Here we collect 6 crystals of space group Cmmm. For each one the table gives the density of states near the Fermi level, lattice parameter c and density, calculated with r2SCAN+D3(BJ)+SOC using the unnamed plane-wave code.

| crystal | DOS within 0.2 eV of the Fermi level (states/eV per atom) | c (Å) | density (g/cm³) |
|---|---|---|---|
| Al7Ag | 0.30 | 5.60 | 3.87 |
| Al7Ir | 0.31 | 5.58 | 5.35 |
| Al7Ru | 0.45 | 5.53 | 4.08 |
| Al7Cu | 0.32 | 5.51 | 3.48 |
| NbMo | 0.58 | 4.48 | 9.55 |
| TaMo | 0.67 | 4.43 | 13.97 |

- Among these crystals, TaMo has the highest density (13.97 g/cm³) and Al7Cu the lowest (3.48 g/cm³).
- Crystals with a higher density tend to have a higher density of states near the Fermi level as well, though not in every case.
- Compare Al7Ag with Al7Cu: Al7Ag has a higher density (3.87 g/cm³ versus 3.48 g/cm³), and still its density of states near the Fermi level of 0.30 states/eV per atom is lower than the 0.32 states/eV per atom of Al7Cu.